We calculate the maximum shift of a host atom, outward shift of the neighbours, gap between filled and empty levels and defect formation energy of 11 sulfur vacancies with PBEsol, using VASP, and collect the values in the table below.

```
crystal     crystal structure                                               defect  max. shift of a host atom (Å)  mean outward shift of neighbours (Å)  gap between filled and empty levels (eV)  defect formation energy (eV)
Sb2TeSeS                    –                   S vacancy, sheet, cell of 34 atoms                           0.06                                 -0.04                                     0.260                          1.40
Cd5HgS6                    Pm            S vacancy (site 3 of 6), cell of 23 atoms                           0.72                                 -0.25                                     1.003                          1.97
Sn2SeS3                  Imm2            S vacancy (site 1 of 3), cell of 23 atoms                           0.26                                  0.08                                     0.000                          1.84
Pb2TeS                   R-3m                          S vacancy, cell of 27 atoms                           0.07                                 -0.05                                     0.235                          2.07
Sn4Se3S5                   Cm            S vacancy (site 1 of 4), cell of 23 atoms                           0.56                                  0.07                                     0.000                          1.54
Mg3ZnS4                  Cmmm  S vacancy (next to 4 Mg and 2 Zn), cell of 31 atoms                           0.75                                 -0.17                                     1.108                          3.28
Ba2Li2CS                P-6m2                          S vacancy, cell of 23 atoms                           0.12                                 -0.12                                     0.086                          4.58
Zn2TeS                    R3m                          S vacancy, cell of 27 atoms                           0.78                                  0.06                                     0.849                          3.28
Rb2S                     Pnma                          S vacancy, cell of 23 atoms                           0.22                                  0.10                                     0.548                          3.82
LiHS                   Pmc2_1            S vacancy (site 2 of 2), cell of 23 atoms                           1.57                                 -1.57                                     3.494                          2.24
Zn6Te2SeS3               Pmm2            S vacancy (site 1 of 3), cell of 23 atoms                           0.77                                  0.03                                     1.192                          3.25
```

Crystals with a larger gap between filled and empty levels tend to have a larger maximum shift of a host atom as well, though the relation is not strict. An exception is the S vacancy in Sb2TeSeS: its gap between filled and empty levels of 0.260 eV is larger than that of the S vacancy in Sn2SeS3 (0.000 eV), while its maximum shift of a host atom of 0.06 Å is smaller than that of the S vacancy in Sn2SeS3 (0.26 Å). The S vacancy in Pb2TeS and the S vacancy in Sn4Se3S5 form a further exception: the S vacancy in Pb2TeS has the larger gap between filled and empty levels (0.235 eV against 0.000 eV), yet its maximum shift of a host atom of 0.07 Å is smaller than the 0.56 Å of the S vacancy in Sn4Se3S5. The S vacancy in LiHS has the largest maximum shift of a host atom in the table, 1.57 Å, and the S vacancy in Sb2TeSeS has the smallest, 0.06 Å. All defects here carry no charge. Their energies assume exchange of atoms with the pure elements.